Calculated minimum direct gap, mean nearest-neighbour distance, density and formation energy of crystals of four elements

We report the minimum direct gap, mean nearest-neighbour distance, density and formation energy of 13 crystals of four elements, calculated at the r2SCAN level with VASP 6.6.1.

| crystal | minimum direct gap (eV) | mean nearest-neighbour distance (Å) | density (g/cm³) | formation energy (eV/atom) |
|---|---|---|---|---|
| K5PS4Cl2 (Amm2) | 3.25 | 2.66 | 1.919 | −1.48 |
| KAlTeS (Pmm2) | 0.75 | 2.59 | 2.913 | −1.02 |
| K2ScAuCl6 (Fm-3m) | 2.74 | 2.74 | 3.214 | −1.84 |
| HfTiSn2S8 (C2/m) | 0.52 | 2.50 | 4.396 | −1.02 |
| Be3CdTe2S2 (Cmm2) | 1.64 | 2.30 | 4.524 | −0.64 |
| AlCdAsSe (R3m) | 1.61 | 2.48 | 4.793 | −0.68 |
| SrTiGa2O6 (R32) | 2.28 | 1.93 | 5.586 | −2.46 |
| MgHfAl2O6 (P-3m1) | 2.73 | 1.89 | 5.623 | −3.25 |
| Mg2ZnCdO4 (P4/mmm) | 2.97 | 2.20 | 5.648 | −2.09 |
| HfSi2SnO8 (Imm2) | 3.73 | 1.81 | 6.627 | −2.75 |
| HfSiGe2O8 (C2/m) | 3.13 | 1.84 | 6.888 | −2.56 |
| ZrSnPb2O6 (Pmm2) | 3.25 | 2.11 | 8.400 | −2.19 |
| LuNbPb2O6 (P4/mmm) | 0.88 | 2.18 | 9.005 | −2.42 |

Across the table, the formation energy spans from −3.25 eV/atom in MgHfAl2O6 up to −0.64 eV/atom in Be3CdTe2S2. On the whole, the data show a positive tendency, with a higher formation energy mostly found alongside a larger mean nearest-neighbour distance. K2ScAuCl6 and Be3CdTe2S2 run counter to this tendency. The mean nearest-neighbour distance of K2ScAuCl6 (2.74 Å) exceeds that of Be3CdTe2S2 (2.30 Å), whereas the formation energy of K2ScAuCl6 (−1.84 eV/atom) is lower than that of Be3CdTe2S2 (−0.64 eV/atom). Another deviation concerns K5PS4Cl2 and AlCdAsSe. Although the mean nearest-neighbour distance of K5PS4Cl2 is larger (2.66 Å versus 2.48 Å), its formation energy is lower (−1.48 eV/atom versus −0.68 eV/atom). The 7 crystals that contain oxygen have a mean formation energy of −2.53 eV/atom, compared with −1.11 eV/atom for the remainder.

Calculations of this sort leave open whether every crystal here can be made, and some remain purely theoretical.